Minimum direct gap, formation energy and mean nearest-neighbour distance across crystals of space group R3m

For 8 crystals of space group R3m, the minimum direct gap, formation energy and mean nearest-neighbour distance were computed at the rSCAN level with VASP. The table gives the results.

\begin{tabular}{lrrr}
\hline
crystal & minimum direct gap (eV) & formation energy (eV/atom) & mean nearest-neighbour distance (Å) \\
\hline
Al2O3 & 5.1 & -3.29 & 1.861 \\
AlGaO3 & 3.4 & -2.65 & 1.897 \\
Al2GaInP4 & 1.7 & -0.58 & 2.381 \\
HfSiC2 & 1.6 & -0.16 & 1.963 \\
AlSbAsN & 1.0 & 0.35 & 2.168 \\
Tl3AsSe3 & 1.0 & -0.38 & 2.732 \\
Al3B2As3P2 & 0.8 & -0.27 & 2.195 \\
In2AsP & 0.4 & -0.37 & 2.579 \\
\hline
\end{tabular}

- The table shows a tendency for the mean nearest-neighbour distance to drop as the minimum direct gap rises.
- An exception appears between Al2GaInP4 (minimum direct gap 1.7 eV, mean nearest-neighbour distance 2.381 Å) and AlSbAsN (minimum direct gap 1.0 eV, mean nearest-neighbour distance 2.168 Å). The minimum direct gap is larger for Al2GaInP4, but its mean nearest-neighbour distance is larger.
- Of all entries, Al2O3 has the largest minimum direct gap, 5.1 eV, and In2AsP the smallest, 0.4 eV.
- Crystals that contain arsenic (4 in the table) reach a mean minimum direct gap of 0.8 eV, compared with 2.9 eV for the rest.